**Table of surface energy, maximum atomic spin moment and work function for films with (0001) faces**

For 9 films with (0001) faces, we calculated the surface energy, maximum atomic spin moment and work function with PBE, running GPAW. Here is what came out.

```
crystal         crystal structure    film  surface energy (J/m²)  max. spin moment of an atom (μB)  work function (eV)
Ni(0001)                      hcp  18.4 Å                  1.853                             0.713               5.093
Co3Ir(0001)              P6_3/mmc   8.2 Å                  2.172                             1.754               5.093
Co(0001)                 P6_3/mmc   4.0 Å                  2.073                             1.772               5.005
FeCo2(0001)             CdI2 type  18.5 Å                  2.255                             2.502               4.993
GaRu3(0001)              P6_3/mmc   4.4 Å                  1.616                             0.000               4.793
MnZn3(0001)              P6_3/mmc   6.5 Å                  1.027                             3.630               4.370
Fe2O3(0001)                  R-3c   8.9 Å                  1.054                             3.520               3.959
Fe2Ni(0001)                 P-3m1   7.4 Å                  2.194                             2.952               3.943
Fe4CoNi2(0001)               R-3m  11.5 Å                  2.086                             2.988               3.939
```

On the whole, the maximum atomic spin moment goes down as the work function goes up, although some crystals may not fit the trend. Compare Co3Ir(0001) with GaRu3(0001). The work function is larger for Co3Ir(0001) (5.093 eV against 4.793 eV), but the maximum atomic spin moment of Co3Ir(0001) is larger (1.754 μB against 0.000 μB). The 4 crystals that contain iron have a mean work function of 4.208 eV, compared with 4.871 eV for the rest.